**Results: effective hole mass, band gap and effective electron mass of crystals that contain silicon**

This section reports the effective hole mass, band gap and effective electron mass of 8 crystals that contain silicon. The values were calculated with CP2K, using optB88-vdW. These calculations start from structures relaxed with a different method, PBE. Unlike the other columns, the mean atomic mass is obtained directly from the composition.

\begin{tabular}{lrrrrr}
\hline
crystal & structure & hole mass (mₑ) & mean atomic mass (u) & band gap (eV) & electron mass (mₑ) \\
\hline
Mg3ZnSi4N8 & P1 & 1.2 & 22.7 & 3.7 & 0.349 \\
Si4GeC5 & R3m & 0.5 & 24.5 & 1.6 & 0.308 \\
Si4GeC5 & P3m1 & 0.6 & 24.5 & 2.1 & 0.385 \\
MgZn3Si4N8 & P1 & 1.1 & 27.8 & 3.4 & 0.342 \\
Si4SnC5 & R3m & 0.6 & 29.1 & 0.7 & 0.306 \\
Si4SnC5 & P3m1 & 0.6 & 29.1 & 1.2 & 0.421 \\
Si13Ge & R3m & 0.2 & 31.3 & 0.8 & 0.270 \\
HfSi4C5 & P3m1 & 0.7 & 35.1 & 1.1 & 0.817 \\
\hline
\end{tabular}

An inverse relation between band gap and mean atomic mass is observed: a larger band gap mostly goes with a lower mean atomic mass. A counterexample is HfSi4C5, whose band gap (1.1 eV) is larger than that of Si4SnC5 (R3m) (0.7 eV) but whose mean atomic mass (35.1 u) is higher than the value for Si4SnC5 (R3m) (29.1 u). The band gaps range from 0.7 eV for Si4SnC5 (R3m) to 3.7 eV for Mg3ZnSi4N8.